### Calculated values of band gap, effective hole mass and volume per atom for crystals that contain silicon

The table reports band gap, effective hole mass and volume per atom for 9 crystals that contain silicon. These values were not measured but calculated, with TM in VASP.

```
crystal           band gap (eV)  hole mass (mₑ)  volume per atom (Å³)
InSiCN (P3m1)             1.584             0.5                12.521
SrSiAs2 (I-42d)           0.742             0.3                24.618
Li2SiTe3 (Imm2)           0.299             0.7                28.475
Hf2SiSnO8 (Immm)          2.207             1.6                11.218
TiSi2C3 (P3m1)            1.224             0.8                11.161
LuSiO (R-3m)              0.631             0.5                16.072
SiGe2SnO8 (Immm)          2.112             1.4                 9.803
CaSiAs2 (I-42d)           0.751             0.3                23.195
La2MgSiO6 (R-3)           3.813             1.7                11.017
```

When the table is divided into the 4 crystals that contain oxygen and the others, mean effective hole masses of 1.3 mₑ and 0.5 mₑ are found, respectively. In most cases, the volume per atom is smaller where the effective hole mass is larger. One deviation is seen for Li2SiTe3 compared with CaSiAs2: the effective hole mass is larger for Li2SiTe3 (0.7 mₑ) than for CaSiAs2 (0.3 mₑ), whereas the volume per atom of Li2SiTe3 (28.475 Å³) is larger than that of CaSiAs2 (23.195 Å³).